Below are the maximum gap near the Fermi level, distance to the site's neighbours and change in volume per atom for 10 point defects in crystals that contain tungsten. I obtained every value from PBEsol calculations run in the unnamed code.

```
crystal    crystal structure                      defect  max. gap near the Fermi level (eV)  mean distance to neighbours (Å)  change in volume (%)
CaWO4                 I4_1/a                      25% Ba                                4.21                             2.63                   7.0
SrWO4                 I4_1/a                      25% Lu                                3.80                             2.35                  −6.5
Mg3WN4                Pmn2_1  Ta-doped, cell of 32 atoms                                3.44                             1.94                   0.6
BaWO4                 I4_1/a                    12.5% Se                                3.05                             2.33                  15.4
ZnWO4                   P2/c  Ga-doped, cell of 24 atoms                                2.85                             2.03                  −0.8
WPbO4                 I4_1/a   N-doped, cell of 24 atoms                                2.58                             1.84                  −1.8
WO3                   P4/nmm  Hf-doped, cell of 32 atoms                                1.15                             2.02                   2.5
GaCuW2O8                  P2                     3.12% N                                0.76                             1.91                   0.1
Zr2WMoO10                 Cm                       10% N                                0.40                             1.82                   1.4
WMoO6                   P4cc   F-doped, cell of 32 atoms                                0.39                             2.00                   2.0
```

The maximum gap near the Fermi level ranges from 0.39 eV for F-doped WMoO6 to 4.21 eV for CaWO4 with 25% Ba. Broadly, a crystal with a larger maximum gap near the Fermi level also has a larger distance to the site's neighbours in these results. I note an exception in N-doped WPbO4 compared with F-doped WMoO6: its maximum gap near the Fermi level is larger (2.58 eV versus 0.39 eV), while its distance to the site's neighbours is smaller (1.84 Å versus 2.00 Å).